Below, 11 calcium-doped crystals are listed together with their distance to the site's neighbours, change in volume per atom and density of states near the Fermi level. All values were computed in the unnamed code with r2SCAN.

```
crystal,crystal structure,defect,mean distance to neighbours (Å),change in volume (%),DOS within 0.4 eV of the Fermi level (states/eV per atom)
Au5Sn,R32,"Ca-doped, cell of 24 atoms",3.01,0.85,0.274
Co,fcc,"Ca-doped, cell of 27 atoms",2.62,4.08,0.730
BaNb4O6,P4/mmm,"Ca-doped, cell of 44 atoms",2.90,-0.69,0.232
Y3Ge5,P-62c,"Ca-doped, cell of 32 atoms",3.15,0.50,0.319
K2AuBr4,P4/mmm,"Ca-doped, cell of 28 atoms",3.12,-2.23,0.279
YRu2Si2,I4/mmm,"Ca-doped, cell of 25 atoms",3.23,0.38,0.444
Mg2Sc6O,Fm-3m,"Ca-doped, cell of 36 atoms",3.30,2.26,1.085
LaNiO3,R-3c,"Ca-doped, cell of 40 atoms",2.62,-1.32,0.106
La2Zn17,R-3m,"Ca-doped, cell of 38 atoms",3.30,-0.62,0.264
ScNi2,cubic Laves,"Ca-doped, cell of 24 atoms",2.93,1.43,0.758
Pd,fcc,"Ca-doped, cell of 27 atoms",2.80,1.82,1.544
```

A higher density of states near the Fermi level is, for most entries, accompanied by a larger change in volume per atom. One exception concerns Ca-doped K2AuBr4 and Ca-doped BaNb4O6. The density of states near the Fermi level is higher for Ca-doped K2AuBr4 (0.279 states/eV per atom) than for Ca-doped BaNb4O6 (0.232 states/eV per atom), whereas the change in volume per atom is smaller for Ca-doped K2AuBr4 (-2.23 %) than for Ca-doped BaNb4O6 (-0.69 %). Likewise, Ca-doped YRu2Si2 combines a higher density of states near the Fermi level than Ca-doped Au5Sn (0.444 states/eV per atom versus 0.274 states/eV per atom) with a smaller change in volume per atom (0.38 % versus 0.85 %). Among these crystals, Ca-doped Pd has the highest density of states near the Fermi level (1.544 states/eV per atom) and Ca-doped LaNiO3 the lowest density of states near the Fermi level (0.106 states/eV per atom). For Ca-doped Au5Sn and Ca-doped K2AuBr4, the density of states near the Fermi level is almost the same (0.274 states/eV per atom versus 0.279 states/eV per atom), whereas the change in volume per atom differs clearly (0.85 % versus -2.23 %).